Computed values of density and volume per atom for crystals of space group R-3m

I used UPET 0.3.1 with PET-OMAD-S to calculate the density and volume per atom of 8 crystals of space group R-3m. The table collects the results. No calculation was needed for the mean atomic mass, since the formula fixes it.

```
crystal  density (g/cm³)  volume per atom (Å³)  mean atomic mass (u)
LiHF2                2.3                 8.473                    11
Ti2VB6               4.8                 8.123                    24
LiMoO2               6.4                 8.795                    34
Ti4WC5               7.3                 9.935                    44
TaNb2B6              8.8                 9.082                    48
RbLaO2               5.5                19.205                    64
ZrTiGe2              6.5                18.195                    71
W2SiC               13.6                12.486                   102
```

- The volume per atom of RbLaO2, 19.205 Å³, is the largest in the table, and that of Ti2VB6, 8.123 Å³, is the smallest.
- Where the volume per atom is larger, the mean atomic mass tends to be higher too.
- I note RbLaO2 and W2SiC as one departure from the rule. The volume per atom of RbLaO2 (19.205 Å³) is larger than that of W2SiC (12.486 Å³), and still its mean atomic mass, 64 u, is lower than 102 u.